For 6 films that contain sulfur, we calculated the minimum direct gap and ionisation energy with PBEsol+D3(BJ), using VASP. The results are collected in the table that follows. Before these calculations, each structure was relaxed with another method, r2SCAN.

| crystal | crystal structure | film | minimum direct gap (eV) | ionisation energy (eV) |
|---|---|---|---|---|
| Zn2CdSeS2(100) | I-4m2 | 5.9 Å | 1.79 | 5.7 |
| Cu2S(001) | P4_32_12 | 5.2 Å | 1.62 | 4.7 |
| LaSO(110) | Cmce | 13.4 Å | 1.77 | 3.6 |
| Zn2BeSe2S(11-20) | P3m1 | 5.7 Å | 2.28 | 5.9 |
| SrAgSF(100) | P4/nmm | 8.1 Å | 0.91 | 3.9 |
| La2SO2(10-11) | P-3m1 | 12.4 Å | 2.87 | 4.8 |

No crystal here exceeds Zn2BeSe2S(11-20) in ionisation energy, which reaches 5.9 eV, and none falls below LaSO(110), at 3.6 eV. Crystals with a larger minimum direct gap tend to have a higher ionisation energy as well.

One exception is LaSO(110). Its minimum direct gap of 1.77 eV is larger than the 1.62 eV of Cu2S(001), but its ionisation energy, at 3.6 eV, is lower than that of Cu2S(001), at 4.7 eV. Zn2CdSeS2(100) and LaSO(110) are a near match in minimum direct gap (1.79 eV and 1.77 eV) but not in ionisation energy, which is 5.7 eV for Zn2CdSeS2(100) and 3.6 eV for LaSO(110).